Comparing maximum atomic spin moment and density of states near the Fermi level across films with (0001) faces

The table below gives the maximum atomic spin moment and density of states near the Fermi level for 9 films with (0001) faces. All numbers come from LDA calculations run in FLEUR. These calculations start from structures that had already been relaxed with PBE.

| crystal | crystal structure | film | max. spin moment of an atom (μB) | DOS within 0.2 eV of the Fermi level (states/eV per atom) |
|---|---|---|---|---|
| Mn3Sn(0001) | P6_3/mmc | 4.3 Å | 3.0 | 1.6 |
| FeCo2(0001) | CdI2 type | 12.3 Å | 2.3 | 1.5 |
| Co2Rh(0001) | – | 12 Å, Rh at the surface | 1.7 | 1.2 |
| Co(0001) | – | 12 Å, Co at the surface | 1.7 | 0.9 |
| Co2Ir(0001) | – | 12 Å, Ir at the surface | 1.7 | 1.2 |
| Co2Cu(0001) | – | 12 Å, Cu at the surface | 1.6 | 0.8 |
| Co2Ru(0001) | CdI2 type | 6.2 Å | 1.2 | 1.6 |
| Ni(0001) | hcp | 4.1 Å | 0.7 | 2.1 |
| GaRu3(0001) | P6_3/mmc | 6.5 Å | 0.0 | 1.3 |

Of all crystals in the table, Mn3Sn(0001) has the largest maximum atomic spin moment, at 3.0 μB. GaRu3(0001) has the smallest maximum atomic spin moment, at 0.0 μB. Knowing the maximum atomic spin moment of a crystal in this table does not help much to guess its density of states near the Fermi level.